## Maximum atomic spin moment and density of states near the Fermi level of point defects in crystals that contain vanadium

For 11 point defects in crystals that contain vanadium, the maximum atomic spin moment and density of states near the Fermi level were obtained from rVV10 calculations carried out in VASP 6.6.1, and the results are compiled below.

| crystal | crystal structure | defect | max. spin moment of an atom (μB) | DOS within 0.4 eV of the Fermi level (states/eV per atom) |
|---|---|---|---|---|
| TiVSn2Se8 | Cm | I-doped, cell of 24 atoms | 1.2 | 0.48 |
| VMoTe3S | P3m1 | I-doped, cell of 24 atoms | 0.7 | 0.36 |
| VPtSnS6 | Cm | V interstitial, cell of 28 atoms | 1.8 | 0.38 |
| V3WTe4S4 | P3m1 | 25% I | 0.8 | 0.46 |
| NbVMo2S8 | P-6m2 | V interstitial, cell of 37 atoms | 1.7 | 0.40 |
| VWTe2Se2 | P-6m2 | As-doped, cell of 24 atoms | 0.7 | 0.43 |
| VMoSe4 | P-6m2 | V-on-Mo antisite, cell of 24 atoms | 1.0 | 0.43 |
| TiVP2Te6 | C2 | 25% Se | 1.9 | 0.61 |
| NbVS4 | P-6m2 | W-doped, cell of 24 atoms | 0.9 | 0.51 |
| VSnTe4 | P2/m | C interstitial, cell of 25 atoms | 1.3 | 0.69 |
| VSe2 | CdI2 type | Br-doped, cell of 27 atoms | 0.7 | 0.69 |

A mean density of states near the Fermi level of 0.40 states/eV per atom is found for the 3 crystals that contain molybdenum, and of 0.53 states/eV per atom for the others. No clear relation between maximum atomic spin moment and density of states near the Fermi level is apparent in this set.